## Computed volume per atom, formation energy and density across crystals of space group Pm that contain sulfur

For 15 crystals of space group Pm that contain sulfur, the volume per atom, formation energy and density were calculated with MACE-MPA-0 using MACE. The results are given below. The mean atomic mass in the table is taken from the chemical formula, not from the calculations. Calculations of this kind say nothing about whether each of these crystals can be prepared. Several are hypothetical.

| crystal | mean atomic mass (u) | volume per atom (Å³) | formation energy (eV/atom) | density (g/cm³) |
|---|---|---|---|---|
| Ba4Ge2TeSe4S3 | 88.16 | 32.4 | −1.36 | 4.5 |
| Mg4TeS3 | 40.12 | 25.8 | −1.27 | 2.6 |
| Mg8Cd2TeSeS8 | 44.12 | 25.3 | −1.17 | 2.9 |
| MgZn3S4 | 43.59 | 21.0 | −0.96 | 3.5 |
| Mg6Cd2Hg2TeSeS8 | 61.74 | 26.0 | −0.94 | 3.9 |
| MgMnCd2S4 | 54.04 | 24.4 | −0.82 | 3.7 |
| Zn3CdS4 | 54.60 | 21.6 | −0.76 | 4.2 |
| MgCd5Se3S3 | 76.62 | 27.7 | −0.74 | 4.6 |
| Zn4Te2SeS | 78.47 | 25.7 | −0.59 | 5.1 |
| Al4Te2SeS | 59.27 | 29.1 | −0.50 | 3.4 |
| Pb4Te2SeS | 149.38 | 32.7 | −0.47 | 7.6 |
| Pb2TeS | 143.51 | 33.3 | −0.44 | 7.2 |
| PdPt3TeS3 | 114.43 | 20.7 | −0.35 | 9.2 |
| Fe2TeSeS2 | 63.73 | 16.0 | −0.30 | 6.6 |
| Hg8Te3Se2S3 | 140.10 | 31.8 | −0.16 | 7.3 |

The highest formation energy in the table belongs to Hg8Te3Se2S3, at −0.16 eV/atom. The lowest formation energy belongs to Ba4Ge2TeSe4S3, at −1.36 eV/atom. As a rule, though with exceptions, the crystals with a higher density also have a higher formation energy. Ba4Ge2TeSe4S3 and Al4Te2SeS run against this tendency: Ba4Ge2TeSe4S3 has the higher density (4.5 g/cm³ against 3.4 g/cm³), yet its formation energy is lower (−1.36 eV/atom against −0.50 eV/atom).